For 14 crystals of two elements, the densities listed here were obtained from calculations with PBEsol+D3(BJ), carried out in Quantum ESPRESSO. The column of mean atomic mass is derived from the chemical formulae rather than from the calculations.

| crystal | structure | density (g/cm³) | mean atomic mass (u) |
|---|---|---|---|
| PdPt | R-3m | 17.4 | 150.75 |
| CuPt | R-3m | 16.4 | 129.31 |
| AgAu | WC type | 15.5 | 152.42 |
| TaRu | P4/mmm | 15.4 | 141.01 |
| HfC | rock salt | 13.1 | 95.25 |
| TiMo | Cmmm | 8.0 | 71.91 |
| SnO | P4/nmm | 6.9 | 67.35 |
| TiAs | NiAs type | 6.2 | 61.39 |
| MoS2 | R3m | 5.4 | 53.36 |
| TiAl3 | I4/mmm | 3.6 | 32.20 |
| MgSe | zinc blende | 3.4 | 51.64 |
| MgS | rock salt | 2.8 | 28.18 |
| LiF | rock salt | 2.8 | 12.97 |
| MgS | zinc blende | 2.1 | 28.18 |

- The values of density lie between 2.1 g/cm³, found for MgS (zinc blende), and 17.4 g/cm³, found for PdPt.
- Taken as a whole, the table shows a higher mean atomic mass for crystals whose density is higher.
- An exception is found in LiF and MgS (zinc blende). The density of LiF is higher (2.8 g/cm³ against 2.1 g/cm³), but its mean atomic mass, at 12.97 u, is lower than that of MgS (zinc blende), at 28.18 u.
- The lower density of MgS (zinc blende) compared with LiF follows from its volume per atom. At 21.95 Å³ against 7.76 Å³, this outweighs the heavier atoms of MgS (zinc blende).
- Of the crystals listed, 3 contain magnesium. Their mean density is 2.8 g/cm³, compared with 10.1 g/cm³ for the others.